We calculated mean nearest-neighbour distance, minimum direct gap and density for 12 crystals that contain oxygen. The runs used WC in SIESTA. Results are in the table. Unlike the other columns, mean atomic mass is not a calculated value. It is set by the formula.

```
crystal     structure  mean nearest-neighbour distance (Å)  minimum direct gap (eV)  density (g/cm³)  mean atomic mass (u)
In2O3            C2/m                                 2.11                      0.7              6.9                  55.5
AgNbO3           C2/m                                 1.99                      1.6              5.3                  49.8
BaCaTi2O6       Fm-3m                                 2.12                      1.8              5.1                  36.9
ScZnInO4          R3m                                 2.03                      1.8              5.4                  41.3
HfSnO4           Cmmm                                 2.08                      1.9              8.0                  60.2
BaSrO2         P4/mmm                                 2.67                      2.1              5.6                  64.2
RbO3F             R3m                                 1.87                      2.2              2.6                  30.5
PbSbAsO6         P312                                 1.98                      2.2              6.6                  55.5
LaAgO2       P6_3/mmc                                 2.13                      2.9              6.1                  69.7
Ba2ZrO4        I4/mmm                                 2.25                      3.1              6.1                  61.4
BaSr2Zr3O9       Cmmm                                 2.23                      3.4              5.7                  48.7
SiGeO4            I-4                                 1.67                      4.8              3.1                  27.5
```

The mean nearest-neighbour distance ranges from 1.67 Å for SiGeO4 to 2.67 Å for BaSrO2. In most cases, a higher mean atomic mass goes with a larger mean nearest-neighbour distance. An exception: PbSbAsO6 has a higher mean atomic mass than BaCaTi2O6 (55.5 u, 36.9 u), but a smaller mean nearest-neighbour distance (1.98 Å, 2.12 Å).